Computed distance to the site's neighbours and density of states near the Fermi level for point defects in crystals that contain nickel

This table gathers 6 point defects in crystals that contain nickel and gives the distance to the site's neighbours and density of states near the Fermi level of each, as rev-vdW-DF2 predicts them in VASP 6.6.1.

```
crystal   crystal structure                                                                  defect  mean distance to neighbours (Å)  DOS within 0.4 eV of the Fermi level (states/eV per atom)
Co2NiPt                Pmmm                                                                  25% Zn                            2.585                                                        1.2
NiO               rock salt                                              Sb-doped, cell of 32 atoms                            2.073                                                        0.7
NiPtTe2                 R3m                          25% Fe, +1% biaxial strain in the (0001) plane                            2.579                                                        0.6
Ni2SbTe2           P6_3/mmc                                                                8.33% Mn                            2.656                                                        0.6
NiTe2                  C2/m  Cr-doped, −0.75% biaxial strain in the (10-10) plane, cell of 24 atoms                            2.652                                                        0.5
NiTeSe                 P3m1                                              Co-doped, cell of 27 atoms                            2.457                                                        0.5
```

Similar distances to the site's neighbours do not guarantee similar densities of states near the Fermi level. Co2NiPt with 25% Zn has 2.585 Å and 1.2 states/eV per atom, while NiPtTe2 with 25% Fe has 2.579 Å and 0.6 states/eV per atom. In these crystals, the density of states near the Fermi level does not follow the distance to the site's neighbours in any clear way.